Mean nearest-neighbour distance, minimum direct gap and ionisation energy of films with (0001) faces that contain nitrogen

Using PBE in Quantum ESPRESSO, we obtained the mean nearest-neighbour distance, minimum direct gap and ionisation energy of 7 films with (0001) faces that contain nitrogen. The table shows them.

\begin{tabular}{lrrrrr}
\hline
crystal & crystal structure & film & mean nearest-neighbour distance (Å) & minimum direct gap (eV) & ionisation energy (eV) \\
\hline
Sn3N4(0001) & P6\_3/m & 6.9 Å & 2.0162 & 0.267 & 5.81 \\
ScAl2N3(0001) & P-3m1 & 12.7 Å & 2.0057 & 2.917 & 4.07 \\
AlN(0001) & P6\_3/mmc & 14.6 Å & 1.9149 & 3.245 & 5.20 \\
Si15Sb2N18(0001) & – & 7 Å, Sb at the surface & 1.8046 & 1.555 & 5.21 \\
Si15As2N18(0001) & – & 7 Å, As at the surface & 1.7996 & 1.281 & 5.33 \\
Si15P2N18(0001) & – & 7 Å, P at the surface & 1.7188 & 1.719 & 5.79 \\
Si3N4(0001) & – & 7 Å, N at the surface & 1.6877 & 1.876 & 5.76 \\
\hline
\end{tabular}

Crystals with a larger minimum direct gap tend to have a lower ionisation energy. Si15P2N18(0001) and Si15As2N18(0001) go against this trend. The minimum direct gap of Si15P2N18(0001) is larger (1.719 eV against 1.281 eV). Yet its ionisation energy is higher: 5.79 eV against 5.33 eV. For ionisation energy, Sn3N4(0001) stands at the top with 5.81 eV. ScAl2N3(0001) stands at the bottom with 4.07 eV.